The table below lists the mean nearest-neighbour distance, density of states near the Fermi level, work function and band gap of 13 films with (11-20) faces. All values were calculated with PBEsol in VASP.

```
crystal              crystal structure                     film  mean nearest-neighbour distance (Å)  DOS within 0.2 eV of the Fermi level (states/eV per atom)  work function (eV)  band gap (eV)
PtSn(11-20)                  NiAs type                    6.2 Å                               2.6735                                                       0.42                4.67            0.0
InAgSn(11-20)                     P3m1                    6.9 Å                               2.7854                                                       0.32                4.11            0.0
PtIr(11-20)                       R-3m                    8.2 Å                               2.6282                                                       1.42                5.28            0.0
CoRu(11-20)                       R-3m                    6.4 Å                               2.4497                                                       1.44                4.62            0.0
SiSn(11-20)                  NiAs type                    3.8 Å                               2.7245                                                       0.62                4.80            0.0
Ta2NbN3(11-20)                       –   9 Å, Nb at the surface                               2.1467                                                       0.50                4.10            0.0
ZnSnTeC(11-20)                     R3m                    5.7 Å                               2.0877                                                       0.36                4.53            0.0
WN(11-20)                      WC type                   11.4 Å                               2.1350                                                       0.51                4.53            0.0
CoRuSi2Sb2(11-20)                  R3m                    4.2 Å                               2.3335                                                       0.54                4.64            0.0
CuIr(11-20)                    WC type                    8.0 Å                               2.5253                                                       1.08                4.70            0.0
CuAg(11-20)                       R-3m                    6.9 Å                               2.5759                                                       0.33                4.33            0.0
CoCuSi4(11-20)                    R-3m                    3.8 Å                               2.3075                                                       0.38                4.60            0.0
Sr5Al3Ga5Cd2(11-20)                  –  11 Å, Cd at the surface                               2.8209                                                       0.74                3.73            0.0
```

Of all entries, Sr5Al3Ga5Cd2(11-20) has the largest mean nearest-neighbour distance (2.8209 Å) and ZnSnTeC(11-20) has the smallest mean nearest-neighbour distance (2.0877 Å). The mean nearest-neighbour distance does not appear to depend in any clear way on the density of states near the Fermi level for these crystals.